**Crystals of space group P-3m1 that contain oxygen: effective hole mass, lattice parameter a, elastic constant C44 and Poisson's ratio**

The table lists the effective hole mass, lattice parameter a, elastic constant C44 and Poisson's ratio of 6 crystals of space group P-3m1 that contain oxygen. All values were calculated with rev-vdW-DF2 in VASP.

| crystal | hole mass (mₑ) | a (Å) | C44 (GPa) | Poisson's ratio |
|---|---|---|---|---|
| NiH2O2 | 1.3 | 3.143 | 35.90 | 0.24 |
| MgH2O2 | 1.3 | 3.156 | 29.01 | 0.19 |
| MnH2O2 | 1.2 | 3.324 | 23.62 | 0.25 |
| Mg3H4O5 | 1.2 | 3.099 | 21.86 | 0.22 |
| CdH2O2 | 1.2 | 3.545 | 18.78 | 0.29 |
| CaH2O2 | 1.3 | 3.585 | 13.28 | 0.25 |

The range of elastic constant C44 runs from 13.28 GPa for CaH2O2 up to 35.90 GPa for NiH2O2. Where the lattice parameter a is larger, the elastic constant C44 is usually lower. MgH2O2 and Mg3H4O5 go against this. MgH2O2 has the larger lattice parameter a (3.156 Å against 3.099 Å), yet its elastic constant C44 is higher (29.01 GPa against 21.86 GPa).